For this screening we calculated the Young's modulus, elastic constant C44, density and elastic constant C13 of 10 crystals of four elements using r2SCAN as implemented in the unnamed code, and the results are collected in the table.

```
crystal      structure  Young's modulus (GPa)  C44 (GPa)  density (g/cm³)  C13 (GPa)
AlGa5SbP5         P3m1                    124      39.98              4.2       32.6
ZnAl2SiAs4       I-42m                    116      60.22              4.2       55.9
AlGa2In3P6        P31m                    106      34.52              4.2       37.6
Al3Ga2InAs6       P31m                    105      34.05              4.6       32.0
CaCoNiSi2        I-4m2                    172      90.56              4.8       84.6
Al2GaInSb4       P-4m2                     75      37.67              4.9       38.0
Sr2AgSbO6         I4/m                     69       2.53              6.2       81.3
Al6Cu3PtRu2     P4/mmm                    199     107.49              7.8      144.0
Hf3Al2WC2         P3m1                    292     130.59             10.7       91.9
Hf2TiCN2          P3m1                    440     192.15             11.0      148.2
```

The elastic constant C44 and the Young's modulus follow each other fairly well. A higher elastic constant C44 usually means a higher Young's modulus. An exception to this trend shows up with ZnAl2SiAs4 and AlGa5SbP5. Although ZnAl2SiAs4 has the higher elastic constant C44 of the two (60.22 GPa against 39.98 GPa), its Young's modulus is lower, at 116 GPa against 124 GPa. The 3 crystals that contain antimony have a mean elastic constant C44 of 26.73 GPa, compared with 92.80 GPa for the rest. Among these crystals, Hf2TiCN2 has the highest elastic constant C44, at 192.15 GPa, while Sr2AgSbO6 has the lowest elastic constant C44, at 2.53 GPa.